### Table of ionisation energy and band gap for films that contain antimony

Values of ionisation energy and band gap for 11 films that contain antimony. They were calculated in VASP with r2SCAN+rVV10. The calculations use structures relaxed beforehand with r2SCAN.

| crystal | crystal structure | film | ionisation energy (eV) | band gap (eV) |
|---|---|---|---|---|
| Ge2Sb2Te5(010) | Cm | 12.0 Å | 4.663 | 0.611 |
| In2SbP(11-20) | P3m1 | 8.9 Å | 5.177 | 1.319 |
| InAlSb2(11-20) | R3m | 11.2 Å | 4.947 | 0.829 |
| AlBSbN(11-20) | P3m1 | 6.8 Å | 4.544 | 0.592 |
| CaZrNi2Sb2(11-20) | R3m | 8.7 Å | 3.852 | 0.250 |
| Ga2InSb3(100) | I-4m2 | 8.8 Å | 4.707 | 0.690 |
| Ga2SbAs(11-20) | P3m1 | 8.3 Å | 5.179 | 1.301 |
| Al3SbAs2(11-20) | P3m1 | 8.3 Å | 5.374 | 1.207 |
| Al2SbAs(11-20) | R3m | 8.4 Å | 5.339 | 1.191 |
| GaSb(10-10) | wurtzite | 15.2 Å | 4.641 | 0.608 |
| GaIn2Sb3(010) | Imm2 | 13.5 Å | 4.651 | 0.501 |

Ionisation energy and band gap tend to rise together. Where the ionisation energy is higher, the band gap is mostly larger. Al3SbAs2(11-20) goes against this: its ionisation energy is higher than that of In2SbP(11-20) (5.374 eV against 5.177 eV), yet its band gap is smaller (1.207 eV against 1.319 eV). The ionisation energy of Al3SbAs2(11-20) is 5.374 eV, the highest here. The ionisation energy of CaZrNi2Sb2(11-20) is 3.852 eV, the lowest here. Split the table by whether the crystals contain arsenic. The 3 that do have a mean ionisation energy of 5.297 eV. The others average 4.648 eV.